## Point defects in crystals that contain sulfur: density of states near the Fermi level and outward shift of the neighbours

Here we have 12 point defects in crystals that contain sulfur, and for each one the table lists the density of states near the Fermi level and outward shift of the neighbours, which we calculated with PBE+D3(BJ) in VASP 6.6.1.

| crystal | crystal structure | defect | DOS within 0.4 eV of the Fermi level (states/eV per atom) | mean outward shift of neighbours (Å) |
|---|---|---|---|---|
| TiPtMo2S8 | P3m1 | S-on-Mo antisite (site 1 of 2), cell of 36 atoms | 0.408 | 0.09 |
| TaW3Se4S4 | P3m1 | S-on-W antisite (site 3 of 3), cell of 36 atoms | 0.280 | 0.07 |
| VWS4 | P-6m2 | S-on-W antisite, cell of 24 atoms | 0.424 | 0.02 |
| VMoSe2S2 | P3m1 | V vacancy, cell of 23 atoms | 0.286 | 0.05 |
| NbW2MoS8 | Pmm2 | Nb-on-W antisite (site 1 of 2), cell of 24 atoms | 0.284 | 0.03 |
| TiWTe2S2 | P-6m2 | S-on-W antisite, cell of 24 atoms | 0.541 | 0.15 |
| HfTaSe2S2 | Pm | S vacancy (next to 2 Hf and 1 Ta), cell of 23 atoms | 0.409 | 0.31 |
| TiSnSe2S2 | P3m1 | Sn-on-Ti antisite, cell of 24 atoms | 0.163 | 0.12 |
| LiTi3S6 | P-3m1 | Li vacancy, cell of 39 atoms | 0.316 | 0.00 |
| TaMoSe2S2 | P-6m2 | Ta-on-Se antisite, −3% biaxial strain in the (0001) plane, cell of 24 atoms | 0.308 | -0.03 |
| TiMoS4 | P-6m2 | S vacancy (next to 3 Ti), cell of 23 atoms | 0.264 | 0.22 |
| Pt2Se3S | Cm | S vacancy, cell of 35 atoms | 0.282 | 0.02 |

Among these crystals, the S vacancy in HfTaSe2S2 has the largest outward shift of the neighbours, 0.31 Å, while the Ta-on-Se antisite in TaMoSe2S2 has the smallest, -0.03 Å. Density of states near the Fermi level and outward shift of the neighbours don't seem to be connected in any clear way for these crystals. Compare the S-on-Mo antisite in TiPtMo2S8 and the S vacancy in HfTaSe2S2. Their density of states near the Fermi level is nearly the same, 0.408 states/eV per atom and 0.409 states/eV per atom, but their outward shift of the neighbours differs clearly, 0.09 Å against 0.31 Å.